### Computed minimum direct gaps for crystals that contain sulfur

Calculated values, r2SCAN in VASP 6.6.1: minimum direct gaps for 10 crystals that contain sulfur, one row per crystal. The crystal structures had been relaxed with PBE+D3(BJ) before these calculations. The mean atomic mass is not a result of the calculations. It follows from the formula.

```
crystal,structure,mean atomic mass (u),minimum direct gap (eV)
ZrHf2S6,R-3,71.2,1.782
ZrS2,CdI2 type,51.8,1.719
W4SeS7,Pm,86.6,1.510
ZrSn4Se2S8,P3m1,65.4,1.330
W3MoSe6S2,Pm,98.8,1.294
Hf3Se2S4,Cm,91.3,1.085
HgSnS3,R-3,83.1,1.013
GeSn3Se3S5,Pm,68.8,0.814
SiPbCS,R3m,69.8,0.729
TiSn2S6,C2/m,53.1,0.726
```

The minimum direct gap of ZrHf2S6, 1.782 eV, is the largest minimum direct gap here, while that of TiSn2S6, 0.726 eV, is the smallest minimum direct gap. There is no clear trend linking the mean atomic mass to the minimum direct gap across these rows. Averaged over the 3 crystals that contain zirconium, the minimum direct gap is 1.610 eV. For the rest it is 1.024 eV.